Calculated transverse speed of sound, longitudinal speed of sound, basal-plane lattice thermal conductivity at 300 K and elastic constant C44 for crystals that contain antimony

The transverse speed of sound, longitudinal speed of sound, basal-plane lattice thermal conductivity at 300 K and elastic constant C44 tabulated here were calculated for 8 crystals that contain antimony. The calculations used r2SCAN and were run in VASP.

```
crystal     structure  transverse speed of sound (km/s)  longitudinal speed of sound (km/s)  basal-plane lattice thermal conductivity at 300 K (W/(m K))  C44 (GPa)
AlIn2Sb3         P3m1                               2.2                                3.97                                                        14.73         22
GaAlSb2           R3m                               2.6                                4.51                                                        41.49         28
GaB2SbAs2        P3m1                               3.7                                5.98                                                        57.53         68
KMgSb          P4/nmm                               2.2                                3.82                                                         4.90         12
Al2GaSbAs2       P3m1                               3.0                                5.19                                                        32.38         35
In2SbAs         P-4m2                               2.1                                3.85                                                        14.46         32
AlGaIn2Sb4      P-4m2                               2.3                                4.02                                                        16.13         35
AlGa2SbAs2       P3m1                               2.9                                4.97                                                        27.29         36
```

At 57.53 W/(m K), the basal-plane lattice thermal conductivity at 300 K of GaB2SbAs2 exceeds that of every other entry, and at 4.90 W/(m K), the basal-plane lattice thermal conductivity at 300 K of KMgSb is below all the rest. Crystals with a higher basal-plane lattice thermal conductivity at 300 K tend, on the whole, to have a higher longitudinal speed of sound as well. One departure from the trend involves GaAlSb2 and Al2GaSbAs2. The basal-plane lattice thermal conductivity at 300 K is 41.49 W/(m K) for GaAlSb2 and 32.38 W/(m K) for Al2GaSbAs2, whereas the longitudinal speed of sound is 4.51 km/s and 5.19 km/s respectively, so the longitudinal speed of sound of GaAlSb2 is lower despite its higher basal-plane lattice thermal conductivity at 300 K. A mean basal-plane lattice thermal conductivity at 300 K of 34.96 W/(m K) is found for the 5 crystals that contain gallium, and one of 11.36 W/(m K) for those that do not.